Results for crystals that contain oxygen: mean nearest-neighbour distance, minimum optical phonon frequency and minimum direct gap

My calculations with rev-vdW-DF2 in Quantum ESPRESSO gave the mean nearest-neighbour distance, minimum optical phonon frequency and minimum direct gap of the 15 crystals that contain oxygen shown in the table.

| crystal | structure | mean nearest-neighbour distance (Å) | min. optical phonon at Γ (cm⁻¹) | minimum direct gap (eV) |
|---|---|---|---|---|
| P2O3 | Fd-3m | 1.67 | 88 | 4.142 |
| ZrO2 | fluorite | 2.21 | 240 | 3.741 |
| Bi2O3 | Fd-3m | 2.15 | 35 | 2.433 |
| PbTiO3 | P4mm | 2.00 | 94 | 2.268 |
| BiBrO | P4/nmm | 2.63 | 62 | 2.243 |
| SnO | P4/nmm | 2.25 | 110 | 2.042 |
| SnPbO3 | P4mm | 2.15 | -61 | 1.934 |
| Si3SnO6 | R3 | 1.86 | 142 | 1.915 |
| SnPb3O6 | R3 | 2.16 | 83 | 1.840 |
| LiSbO2 | P4mm | 2.00 | 238 | 1.806 |
| LiBiO2 | P4mm | 2.06 | 215 | 1.766 |
| LiAsO2 | P4mm | 1.93 | -123 | 1.707 |
| LiPO2 | P4mm | 1.85 | -326 | 1.585 |
| PdO2 | CdI2 type | 2.03 | 480 | 1.318 |
| Cd3H4O5 | P-3m1 | 1.44 | 25 | 0.789 |

As far as this table shows, the mean nearest-neighbour distance does not follow the minimum optical phonon frequency in any obvious way. The minimum optical phonon frequency ranges from -326 cm⁻¹ for LiPO2 to 480 cm⁻¹ for PdO2. Some frequencies in the table are negative. These are imaginary frequencies, and they show that the structure is not stable as it is.